Below are 17 crystals that contain nitrogen. Their mean nearest-neighbour distance and effective electron mass were computed at the PBEsol level with VASP.

```
crystal	structure	mean nearest-neighbour distance (Å)	electron mass (mₑ)
NaLi2AgH8N4	C2	1.31	0.557
Ga2InBN4	Cm	1.77	0.195
Ge2SnN4	P2_1/m	1.86	0.187
NaLi3Ge8N12	Cm	1.88	0.298
SbNO	I2_12_12_1	1.95	0.433
Ga3InN4	P3m1	1.96	0.111
Ti2SN2	Cmc2_1	1.97	0.959
Sc2AlN3	Cm	2.01	0.571
SrLi4N2	I4_1/amd	2.06	0.268
TiSn5N8	F-43m	2.07	0.163
Sc3Al2InN6	P-1	2.11	0.526
ZrSn5N8	F-43m	2.12	0.130
YAl3P3N	Cm	2.17	0.468
ScGa2In3N6	C2	2.18	0.139
Sc4In3N7	Cm	2.23	0.706
Hf2SN2	P-3m1	2.23	0.433
YSc2In3N6	P3m1	2.30	0.498
```

Now we compare the mean nearest-neighbour distance with the effective electron mass. In this table, no clear relation between them can be seen. Compare SbNO and Ti2SN2. Their mean nearest-neighbour distances are nearly equal, 1.95 Å and 1.97 Å. Their effective electron masses differ clearly, 0.433 mₑ against 0.959 mₑ. Of all the crystals, YSc2In3N6 has the largest mean nearest-neighbour distance, with 2.30 Å. At the other end stands NaLi2AgH8N4, with 1.31 Å.